**Outward shift of the neighbours and maximum shift of a host atom of point defects in crystals that contain germanium**

Listed here are 18 point defects in crystals that contain germanium with their outward shift of the neighbours and maximum shift of a host atom, as calculated with PBEsol in the unnamed plane-wave code.

```
crystal    crystal structure                                                                                        defect  mean outward shift of neighbours (Å)  max. shift of a host atom (Å)
Si7Ge4C3                 R3m                                                     C vacancy (site 2 of 3), cell of 41 atoms                                  -1.3                           1.29
TiGeO4                  Cmmm                                           O vacancy (next to 1 Ge and 2 Ti), cell of 23 atoms                                  -0.1                           0.69
SiGe7Sn2                  Cm                                                   Sn vacancy (next to 4 Ge), cell of 29 atoms                                  -0.5                           0.62
Si2GeSn                P-6m2                                                   Si vacancy (next to 4 Si), cell of 31 atoms                                  -0.2                           0.59
GeSn             zinc blende                                                                  Ge vacancy, cell of 31 atoms                                  -0.4                           0.45
Si5Ge5Pb2               P3m1                                                    Ge vacancy (site 5 of 5), cell of 35 atoms                                  -0.4                           0.43
Si4Ge3C                P-43m                                                            C-on-Si antisite, cell of 64 atoms                                  -0.4                           0.36
Si3Ge                    R3m  Si vacancy (next to 3 Ge and 1 Si), +1% biaxial strain in the (0001) plane, cell of 51 atoms                                  -0.3                           0.33
CeMn2Ge2              I4/mmm                                                           Ce-on-Mn antisite, cell of 25 atoms                                   0.3                           0.30
Si9Ge                     Cm                                                    Si vacancy (site 2 of 9), cell of 29 atoms                                  -0.2                           0.29
Si6GeC5                   Cm                                              C-on-Si antisite (site 3 of 6), cell of 36 atoms                                  -0.3                           0.27
Co2SiGe                 P2_1                             Co-on-Si antisite (next to 7 Co, 5 Ge and 1 Si), cell of 32 atoms                                   0.0                           0.19
Si3Ge3N8                  Cc                                                     N vacancy (site 1 of 8), cell of 27 atoms                                  -0.1                           0.18
SrGeO3      cubic perovskite                                                                   O vacancy, cell of 39 atoms                                   0.0                           0.18
RhGe                   P2_13                                                           Ge-on-Rh antisite, cell of 32 atoms                                   0.0                           0.17
Ti4Si5Ge3                 C2                                             Ti-on-Ge antisite (site 3 of 3), cell of 36 atoms                                   0.0                           0.15
Hf4Co7Ge6              Im-3m                                             Hf-on-Co antisite (6-fold site), cell of 34 atoms                                   0.1                           0.10
SiGe7                   P3m1                                             Si-on-Ge antisite (site 3 of 7), cell of 72 atoms                                   0.0                           0.04
```

I see a general tendency for the maximum shift of a host atom to be smaller in crystals whose outward shift of the neighbours is larger. The maximum shift of a host atom of the O vacancy in TiGeO4 is larger than that of the C-on-Si antisite in Si4Ge3C (0.69 Å against 0.36 Å), even though the O vacancy in TiGeO4 has the larger outward shift of the neighbours (-0.1 Å against -0.4 Å). Averaged over the 3 crystals that contain carbon, the maximum shift of a host atom comes to 0.64 Å, against 0.31 Å for the rest. No crystal here exceeds the maximum shift of a host atom of the C vacancy in Si7Ge4C3, which is 1.29 Å, and none falls below that of the Si-on-Ge antisite in SiGe7, which is 0.04 Å.